Listed: elastic constant C12, transverse speed of sound and volume per atom of 17 crystals that contain molybdenum. All values were calculated with CHGNet 0.3.0 in the chgnet package.

```
crystal	C12 (GPa)	transverse speed of sound (km/s)	volume per atom (Å³)
MoTeS (F-43m)	21.20	0.71	22.405
Ru3Mo (Cu3Au type)	260.32	1.74	14.390
BaMoO3 (cubic perovskite)	108.54	1.81	14.348
CsScMo2O8 (P-3m1)	18.14	1.85	21.240
MoSi2 (P6_222)	157.46	2.17	13.591
In6MoO12 (R-3)	115.58	2.40	12.764
In2MoO6 (P4_2/mnm)	114.86	2.63	12.829
Mg2TaMoO6 (R3)	91.61	2.89	11.581
TiAg2MoO6 (P4/mmm)	101.63	3.15	12.128
Ga2MoO6 (P4_2/mnm)	118.60	3.37	10.777
MoO3 (P4/nmm)	123.21	3.48	14.981
W2MoO9 (P-3m1)	108.05	3.89	14.360
WMoO6 (P4/mmm)	226.72	4.15	14.317
CrMoO6 (P4/mmm)	181.64	4.36	13.323
Al2MoO6 (P4_2/mnm)	142.40	4.37	9.963
MoTe2O9 (P4/mmm)	15.47	4.49	14.190
MoTeO6 (P4/mmm)	186.67	4.50	14.202
```

The transverse speed of sound does not follow the elastic constant C12 in any clear way here. A clear difference in the transverse speed of sound (1.81 km/s against 3.89 km/s) is found between BaMoO3 and W2MoO9, despite almost equal elastic constants C12 (108.54 GPa against 108.05 GPa).